### Density of states near the Fermi level and distance to the site's neighbours of point defects in crystals that contain oxygen

The table lists 11 point defects in crystals that contain oxygen with their density of states near the Fermi level and distance to the site's neighbours. All values were calculated with r2SCAN in VASP 6.6.1.

```
crystal    crystal structure                      defect  DOS within 0.4 eV of the Fermi level (states/eV per atom)  mean distance to neighbours (Å)
HfWO5                     Pm  Cl-doped, cell of 28 atoms                                                      0.066                            2.554
BaBiO3                  C2/m                     16.7% N                                                      0.123                            2.116
Sr2FeClO3             P4/nmm                     16.7% N                                                      0.175                            1.743
TiWO5                 Pmn2_1                       10% F                                                      0.205                            2.017
SrRu2PbO6               Imm2                     16.7% N                                                      0.261                            1.791
HfTiW2O8                Cmm2                     6.25% H                                                      0.327                            2.008
Sr2TiTaO6             P4/mmm                      25% Bi                                                      0.351                            2.828
Ti2O3                   R-3c                     16.7% F                                                      0.352                            2.263
IrO2                    Pa-3                    12.5% Al                                                      0.566                            1.942
ZnCuO2                  P3m1                    11.1% Bi                                                      0.630                            2.230
TiO                    Pm-3m   N-doped, cell of 24 atoms                                                      0.651                            1.988
```

The highest density of states near the Fermi level belongs to N-doped TiO, with 0.651 states/eV per atom. The lowest density of states near the Fermi level belongs to Cl-doped HfWO5, with 0.066 states/eV per atom. Knowing the density of states near the Fermi level of a crystal here does not help to guess its distance to the site's neighbours. Split the table in two. The 3 crystals that contain tungsten have a mean density of states near the Fermi level of 0.199 states/eV per atom. The others have a mean of 0.389 states/eV per atom.